# A survey of crystals that contain titanium by calculated formation energy, elastic constant C33 and elastic constant C11

The table below collects the calculated formation energy, elastic constant C33 and elastic constant C11 of 9 crystals that contain titanium, obtained with SevenNet-0 in SevenNet.

```
crystal,structure,formation energy (eV/atom),C33 (GPa),C11 (GPa)
Sm2TiAlO6,R-3,-3.223,237.0,248.0
NaLaTi2O6,P4/mmm,-3.078,295.1,302.1
BaSrTiNbO6,P4/mmm,-2.979,272.7,283.4
MgTiO3,R3c,-2.975,234.8,270.8
Ti2CdSnO6,R3,-2.286,68.4,207.9
HfTiNbN3,P3m1,-1.522,348.3,390.6
TiNi8Si6Ge,R3,-0.496,200.4,219.4
Ti2Ta2NbNi5,P4/mmm,-0.220,213.4,147.7
TiTaCo3Ru3,P-4m2,-0.220,261.1,243.0
```

A higher elastic constant C11 is, for the most part, accompanied by a higher elastic constant C33. An exception appears with MgTiO3 and TiTaCo3Ru3. Although MgTiO3 has the higher elastic constant C11 (270.8 GPa against 243.0 GPa), its elastic constant C33 of 234.8 GPa is lower than the 261.1 GPa of TiTaCo3Ru3. With 390.6 GPa, HfTiNbN3 has the highest elastic constant C11 in the table, and Ti2Ta2NbNi5 has the lowest, at 147.7 GPa.